The band gaps given here for 11 crystals of space group Cm come from HSE06@PBE calculations in GPAW 26.7.0. The crystal structures were relaxed beforehand with rev-vdW-DF2. Mean atomic mass is derived from composition and is not a calculated result.

| crystal | band gap (eV) | mean atomic mass (u) |
|---|---|---|
| WMoTe4 | 1.211 | 131.7 |
| MoTeSe | 1.039 | 100.8 |
| ZnSn7Se8 | 0.563 | 95.5 |
| ZnSn7S8 | 0.945 | 72.1 |
| CdSn3O4 | 1.476 | 66.6 |
| ZnSn7O8 | 1.177 | 64.0 |
| Ge3Sn5O8 | 2.222 | 58.7 |
| MgGeSn2O4 | 2.397 | 49.8 |
| ZnCdGe2O4 | 2.040 | 48.4 |
| GaB3AsN3 | 1.242 | 27.4 |
| AlB4N5 | 3.506 | 14.0 |

The band gap is largest for AlB4N5 and smallest for ZnSn7Se8, at 3.506 eV and 0.563 eV. Crystals with a higher mean atomic mass mostly have a smaller band gap. Against this, WMoTe4 has a higher mean atomic mass than ZnSn7S8 (131.7 u against 72.1 u) but a larger band gap (1.211 eV against 0.945 eV).